Calculations with PBEsol in Quantum ESPRESSO 7.5 gave the formation energy and net spin moment per atom listed here for 9 crystals that contain iron. The mean atomic mass came from the formula, not from the calculations.

```json
[
  {"crystal": "Fe3CoB4", "structure": "Imm2", "formation energy (eV/atom)": -0.4334, "net moment per atom (μB)": 0.523, "mean atomic mass (u)": 34},
  {"crystal": "Fe7RhRe4Si4", "structure": "P-43m", "formation energy (eV/atom)": -0.0637, "net moment per atom (μB)": 0.645, "mean atomic mass (u)": 84},
  {"crystal": "Sr3Fe2CuO6", "structure": "P4/mmm", "formation energy (eV/atom)": -1.9463, "net moment per atom (μB)": 0.528, "mean atomic mass (u)": 45},
  {"crystal": "CrFe", "structure": "CsCl type", "formation energy (eV/atom)": 0.1883, "net moment per atom (μB)": 0.913, "mean atomic mass (u)": 54},
  {"crystal": "MnFeNi5Pd", "structure": "P4/mmm", "formation energy (eV/atom)": -0.0731, "net moment per atom (μB)": 1.224, "mean atomic mass (u)": 64},
  {"crystal": "Mn4FeCuS8", "structure": "F-43m", "formation energy (eV/atom)": -0.6286, "net moment per atom (μB)": 0.547, "mean atomic mass (u)": 43},
  {"crystal": "La3YFe4O12", "structure": "Im-3m", "formation energy (eV/atom)": -2.4472, "net moment per atom (μB)": 0.583, "mean atomic mass (u)": 46},
  {"crystal": "LiFeO2", "structure": "C2/m", "formation energy (eV/atom)": -1.5983, "net moment per atom (μB)": 0.000, "mean atomic mass (u)": 24},
  {"crystal": "BaTiFe2O6", "structure": "R3", "formation energy (eV/atom)": -2.1553, "net moment per atom (μB)": 0.000, "mean atomic mass (u)": 39}
]
```

For the crystals that contain oxygen, 4 in all, the mean net spin moment per atom came to 0.278 μB. The others averaged 0.770 μB. As a tendency, crystals with a higher mean atomic mass also showed a larger net spin moment per atom. This did not hold for Fe7RhRe4Si4 and CrFe. Fe7RhRe4Si4 had a higher mean atomic mass (84 u, against 54 u for CrFe), and yet its net spin moment per atom was smaller: 0.645 μB against 0.913 μB.